### Calculated surface energy and density of states near the Fermi level for films that contain tantalum

The table lists 11 films that contain tantalum with their surface energy and density of states near the Fermi level. All values were calculated with PBE in Quantum ESPRESSO 7.5.

| crystal | crystal structure | film | surface energy (J/m²) | DOS within 0.2 eV of the Fermi level (states/eV per atom) |
|---|---|---|---|---|
| TaVH(010) | Fdd2 | 9.1 Å | 1.9 | 0.69 |
| TaNbSe8(100) | P422 | 6.0 Å | 0.1 | 0.47 |
| TaNb2(001) | Fmmm | 14.0 Å | 2.0 | 1.35 |
| TaNb3O8(010) | Cmmm | 7.0 Å | 0.9 | 0.59 |
| Ta3NbC4(110) | P4/mmm | 11.2 Å | 1.5 | 0.33 |
| ScTaC2(11-20) | R-3m | 9.6 Å | 3.1 | 0.27 |
| TaNb3Ru4(010) | Cmmm | 6.0 Å | 2.9 | 1.18 |
| TaNi3(001) | Pmmn | 9.1 Å | 2.6 | 0.62 |
| TaNbC2(11-20) | P-6m2 | 5.6 Å | 2.1 | 0.27 |
| TiTaSi4(100) | Amm2 | 3.6 Å | 2.0 | 0.99 |
| Ta2Nb2CN3(11-20) | P3m1 | 6.0 Å | 2.8 | 0.57 |

Knowing the surface energy of a crystal here does not help to guess its density of states near the Fermi level. The mean density of states near the Fermi level is 0.36 states/eV per atom for the 4 crystals that contain carbon, and 0.84 states/eV per atom for the rest.